The minimum optical phonon frequency, mean nearest-neighbour distance, elastic constant C12 and Fermi velocity of crystals with the half-Heusler structure from calculation

Every value in the table below is a calculated one: the unnamed code was used with r2SCAN to obtain the minimum optical phonon frequency, mean nearest-neighbour distance, elastic constant C12 and Fermi velocity of 8 crystals with the half-Heusler structure.

| crystal | min. optical phonon at Γ (cm⁻¹) | mean nearest-neighbour distance (Å) | C12 (GPa) | mean Fermi velocity (×10⁵ m/s) |
|---|---|---|---|---|
| AlCuRh | 190.58 | 2.442 | 145 | 6.1 |
| NbNiSi | 257.07 | 2.443 | 141 | 3.3 |
| VRuSi | 192.54 | 2.461 | 179 | 2.4 |
| AlCuAu | 154.95 | 2.526 | 114 | 12.1 |
| TiPtSi | 255.94 | 2.541 | 144 | 2.1 |
| AlGaAu | 158.79 | 2.611 | 97 | 12.1 |
| ZnGaAu | 139.41 | 2.617 | 93 | 12.6 |
| InCuAg | 112.98 | 2.649 | 72 | 12.1 |

A higher elastic constant C12 and a smaller mean nearest-neighbour distance tend to go together in these crystals, even if not every crystal fits the pattern. VRuSi and AlCuRh are an example that does not fit. Although the elastic constant C12 of VRuSi is higher (179 GPa, versus 145 GPa for AlCuRh), its mean nearest-neighbour distance is larger (2.461 Å, versus 2.442 Å). At one end of the range is InCuAg, whose mean nearest-neighbour distance is largest in the table at 2.649 Å, and at the other end is AlCuRh, whose mean nearest-neighbour distance is smallest, at 2.442 Å.